# Formation energy and lattice parameter a of crystals with the Heusler structure

Using UPET with PET-OMAD-S, the formation energy and lattice parameter a were calculated for 17 crystals with the Heusler structure. The table below shows what came out.

| crystal | formation energy (eV/atom) | a (Å) |
|---|---|---|
| HfInAu2 | −0.432 | 6.6896 |
| HfGaAu2 | −0.435 | 6.5438 |
| HfAlAu2 | −0.536 | 6.5370 |
| TiTaNb2 | 0.021 | 6.5091 |
| ScAlAu2 | −0.734 | 6.5039 |
| HfZnAu2 | −0.468 | 6.4915 |
| MgZnAg2 | −0.172 | 6.3754 |
| TaWMo2 | −0.124 | 6.3330 |
| TiTaMo2 | −0.112 | 6.3276 |
| TaNbRu2 | −0.229 | 6.2771 |
| Ti2AlMo | −0.296 | 6.2704 |
| TiPd2Ir | −0.240 | 6.1757 |
| TaAlOs2 | −0.502 | 6.1652 |
| Li2AgGe | −0.248 | 6.1394 |
| TiTaCu2 | 0.087 | 6.1155 |
| LiTiPd2 | −0.536 | 6.0806 |
| TiZnRh2 | −0.766 | 6.0128 |

The formation energy and the lattice parameter a show no clear connection in these results. The crystal with the largest lattice parameter a is HfInAu2 (6.6896 Å), and the one with the smallest lattice parameter a is TiZnRh2 (6.0128 Å).